Crystals that contain sulfur: volume per atom and density

The 17 crystals that contain sulfur in the table below were treated with PBE in VASP, and their calculated volume per atom and density are listed. It should be borne in mind that the mean atomic mass is determined by the formula and not by the calculations. PBE usually gives volumes slightly larger than measured, and so densities slightly too low.

| crystal | structure | volume per atom (Å³) | density (g/cm³) | mean atomic mass (u) |
|---|---|---|---|---|
| Mg2BeS3 | P6mm | 29.90 | 1.424 | 25.6 |
| Be2S | P4/mmm | 12.72 | 2.179 | 16.7 |
| NaS3 | Fm-3m | 18.29 | 2.705 | 29.8 |
| BaS4 | P4/mmm | 32.55 | 2.710 | 53.1 |
| BeCdS4 | P4/m | 19.98 | 3.458 | 41.6 |
| NbVS3 | cubic perovskite | 18.72 | 4.258 | 48.0 |
| Cd3SeS2 | P3m1 | 27.41 | 4.850 | 80.1 |
| Sn4SeS3 | Cm | 26.48 | 5.096 | 81.2 |
| Sn4SeS3 | I4/mmm | 25.76 | 5.238 | 81.2 |
| HgS2 | C2/m | 27.94 | 5.244 | 88.2 |
| BeCd3S4 | P6/mmm | 18.62 | 5.289 | 59.3 |
| BiS2 | rutile | 27.87 | 5.424 | 91.0 |
| Sn4S | Im-3m | 29.35 | 5.736 | 101.4 |
| InAgS | P-6m2 | 24.02 | 5.870 | 84.9 |
| AuS2 | Pnnm | 23.80 | 6.072 | 87.0 |
| InReS4 | P4/mmm | 18.70 | 6.353 | 71.5 |
| Pb3S2 | R-3m | 27.95 | 8.149 | 137.1 |

At 8.149 g/cm³, the density of Pb3S2 is the highest in the set. The lowest value, 1.424 g/cm³, belongs to Mg2BeS3. In general, the density tends to be higher where the mean atomic mass is higher.

This tendency is not without exceptions. HgS2 has a higher mean atomic mass than InReS4 (88.2 u against 71.5 u), yet its density is lower (5.244 g/cm³ against 6.353 g/cm³). The volume per atom of HgS2, 27.94 Å³, exceeds that of InReS4, 18.70 Å³, by enough to outweigh its heavier atoms, so HgS2 is the less dense crystal. Separating the table into the 4 crystals that contain beryllium and the others gives mean densities of 3.087 g/cm³ and 5.208 g/cm³ respectively.